# Mean nearest-neighbour distance, surface energy, band gap and ionisation energy of films that contain fluorine

We calculate the mean nearest-neighbour distance, surface energy, band gap and ionisation energy of 19 films that contain fluorine with PBEsol in VASP and collect the values in the table below.

```
crystal        crystal structure    film  mean nearest-neighbour distance (Å)  surface energy (J/m²)  band gap (eV)  ionisation energy (eV)
NaBiF6(001)                Fm-3m   8.6 Å                               2.0455                   0.07          3.063                   10.03
NaPF6(001)                 Fm-3m   7.8 Å                               1.7028                   0.09          7.218                    9.53
NaBF4(100)                  Cmcm  10.2 Å                               1.5577                   0.10          7.794                    9.40
YF3(10-10)                 P-3m1  10.2 Å                               2.2218                   0.40          7.037                    8.90
KBrF6(11-20)                 R-3  11.3 Å                               1.9992                   0.05          3.689                    8.53
MgF2(001)                   Pa-3   7.4 Å                               1.9402                   0.87          5.520                    8.16
ZnF2(001)                 rutile   4.7 Å                               1.8771                   0.79          3.840                    7.77
Rb2NiF6(110)               Fm-3m  11.9 Å                               2.0337                   0.18          1.428                    7.71
Cs2NiF6(110)               Fm-3m   9.4 Å                               2.0707                   0.17          1.393                    7.44
PbClF(100)                P4/nmm   4.1 Å                               2.4781                   0.22          3.710                    7.03
Li2PtF6(001)            P4_2/mnm   9.2 Å                               1.9325                   0.32          2.396                    6.93
Cs2PtF6(110)               Fm-3m   6.3 Å                               2.1890                   0.14          2.746                    6.46
YOF(0001)                   R-3m   6.3 Å                               2.2728                   1.08          4.750                    6.39
BaCaF4(11-20)               R-3m  10.3 Å                               2.3691                   0.37          5.529                    6.33
LiAgF2(11-20)           P6_3/mmc   5.9 Å                               1.9998                   0.52          1.813                    6.21
ScOF(010)                 P2_1/c   5.1 Å                               1.9519                   2.03          2.659                    3.86
BaCdAsF(100)              P4/nmm   4.4 Å                               2.5681                   0.63          0.789                    3.70
SrZnAsF(100)              P4/nmm   6.1 Å                               2.4115                   0.79          0.514                    3.52
ZrNF(001)                 P2_1/c   7.9 Å                               2.0494                   2.09          1.513                    2.99
```

Of all entries, NaBiF6(001) reaches the highest ionisation energy (10.03 eV), while ZrNF(001) stays at the lowest (2.99 eV). In most pairs of crystals, the one with the higher surface energy has the lower ionisation energy. Compare YF3(10-10) with Cs2PtF6(110): YF3(10-10) has the higher surface energy (0.40 J/m² versus 0.14 J/m²) but the higher ionisation energy (8.90 eV versus 6.46 eV). A further counterexample comes from MgF2(001) and BaCaF4(11-20). The surface energy of MgF2(001) (0.87 J/m²) exceeds that of BaCaF4(11-20) (0.37 J/m²), yet MgF2(001) has an ionisation energy of 8.16 eV, which is higher than the 6.33 eV of BaCaF4(11-20). The mean ionisation energy is 9.65 eV for the 3 crystals that contain sodium and 6.37 eV for all others.